**Computed values of transverse speed of sound, elastic constant C12, Poisson's ratio and longitudinal speed of sound for crystals of four elements**

The table lists the transverse speed of sound, elastic constant C12, Poisson's ratio and longitudinal speed of sound of 9 crystals of four elements, as calculated with MACE-MPA-0 in MACE.

```
crystal	structure	transverse speed of sound (km/s)	C12 (GPa)	Poisson's ratio	longitudinal speed of sound (km/s)
ZrNbCN	P4/mmm	4.4	265	0.2865	8.1
Zr2HfCN2	P3m1	4.2	149	0.2414	7.3
NbCrCN	P4/mmm	3.9	166	0.2808	7.0
BaTiAl2O6	R-3	3.3	79	0.3174	6.4
Sr2InPO6	P4/mmm	3.7	78	0.2380	6.4
Zr6AlSnC2	Fm-3m	3.2	88	0.2847	5.8
MgZn3Cd2O6	P3m1	2.3	83	0.3756	5.2
Zn3Be2Se4S	R3m	2.6	47	0.2953	4.8
Ca2AlAgTe4	I-42m	1.3	30	0.4007	3.2
```

On the whole, a higher elastic constant C12 goes together with a higher longitudinal speed of sound in this table. One exception concerns MgZn3Cd2O6 and Sr2InPO6. The elastic constant C12 is higher for MgZn3Cd2O6 (83 GPa) than for Sr2InPO6 (78 GPa), while the longitudinal speed of sound of MgZn3Cd2O6, at 5.2 km/s, is lower than that of Sr2InPO6, at 6.4 km/s. The mean elastic constant C12 is 193 GPa for the 3 crystals that contain nitrogen and 68 GPa for the others. The highest elastic constant C12 in the table belongs to ZrNbCN, at 265 GPa, and the lowest to Ca2AlAgTe4, at 30 GPa.